## Results for crystals that contain tellurium: elastic constant C12, Debye temperature and shear modulus

This memo covers 13 crystals that contain tellurium. For each one the table gives elastic constant C12, Debye temperature and shear modulus, as calculated with MACE-MPA-0 in MACE 0.3.16.

| crystal | structure | C12 (GPa) | elastic Debye temperature (K) | shear modulus (GPa) |
|---|---|---|---|---|
| NbTe4 | P4/mcc | 31.8 | 208.5 | 25.81 |
| NaSbTeSe | R3m | 22.1 | 184.5 | 14.56 |
| Zr2GaBiTe2 | P-4m2 | 69.0 | 275.3 | 47.69 |
| Bi2TeO6 | R-3 | 30.9 | 180.3 | 13.84 |
| TiFeTe | half-Heusler | 137.9 | 360.1 | 58.24 |
| BaSnTeO2 | P4/mmm | 82.2 | 230.0 | 22.81 |
| MgTeO | R3 | 52.5 | 185.5 | 10.75 |
| CuHgTeS | P-4m2 | 30.3 | 124.3 | 8.03 |
| Mg2ZnCdTe4 | R3m | 27.2 | 178.0 | 13.42 |
| Ta4InTe4Se4 | F-43m | 43.8 | 163.6 | 16.94 |
| Au4TeSe5 | I4/m | 65.1 | 187.3 | 24.17 |
| Zn3TeO6 | R3 | 141.3 | 373.5 | 38.47 |
| Hg3Te2S | I-4m2 | 19.5 | 146.3 | 14.64 |

For elastic constant C12, the range runs from 19.5 GPa for Hg3Te2S up to 141.3 GPa for Zn3TeO6. In most cases a higher Debye temperature goes along with a higher elastic constant C12. The trend breaks for NaSbTeSe and Ta4InTe4Se4. With 184.5 K against 163.6 K, the Debye temperature of NaSbTeSe is higher, while its elastic constant C12 of 22.1 GPa is lower than the 43.8 GPa of Ta4InTe4Se4. Another exception is NbTe4 compared with MgTeO. NbTe4 has the higher Debye temperature (208.5 K against 185.5 K), yet its elastic constant C12 of 31.8 GPa is lower than the 52.5 GPa of MgTeO.